The table below lists the linear thermal expansion coefficient at 300 K and mean nearest-neighbour distance of 12 crystals with the half-Heusler structure, calculated with PET-OMAD-S in UPET.

| crystal | linear thermal expansion at 300 K (×10⁻⁶/K) | mean nearest-neighbour distance (Å) |
|---|---|---|
| RbKTe | 28.6 | 3.584 |
| CaAuBi | 17.1 | 2.962 |
| LiCdBi | 13.8 | 2.942 |
| LiMgSb | 16.3 | 2.855 |
| MgAgSb | 20.0 | 2.801 |
| MgCuSb | 17.6 | 2.668 |
| TiIrSb | 2.4 | 2.650 |
| ZrPdGe | 7.6 | 2.638 |
| HfPtSi | 7.5 | 2.616 |
| ScNiSb | 10.8 | 2.614 |
| NbCoSb | 11.6 | 2.556 |
| TiPtSi | 6.4 | 2.529 |

As a rule, a larger mean nearest-neighbour distance goes with a larger linear thermal expansion coefficient at 300 K in this table, with some exceptions. This does not hold for TiIrSb and NbCoSb. Although TiIrSb has a larger mean nearest-neighbour distance, 2.650 Å against 2.556 Å, its linear thermal expansion coefficient at 300 K of 2.4 ×10⁻⁶/K is smaller than the 11.6 ×10⁻⁶/K of NbCoSb. LiCdBi and MgCuSb go against the tendency as well: LiCdBi has the larger mean nearest-neighbour distance (2.942 Å against 2.668 Å), yet its linear thermal expansion coefficient at 300 K of 13.8 ×10⁻⁶/K is smaller than the 17.6 ×10⁻⁶/K of MgCuSb. With mean nearest-neighbour distances of 2.668 Å and 2.650 Å, MgCuSb and TiIrSb hardly differ in this respect. In linear thermal expansion coefficient at 300 K, though, they are clearly apart: 17.6 ×10⁻⁶/K for MgCuSb and 2.4 ×10⁻⁶/K for TiIrSb.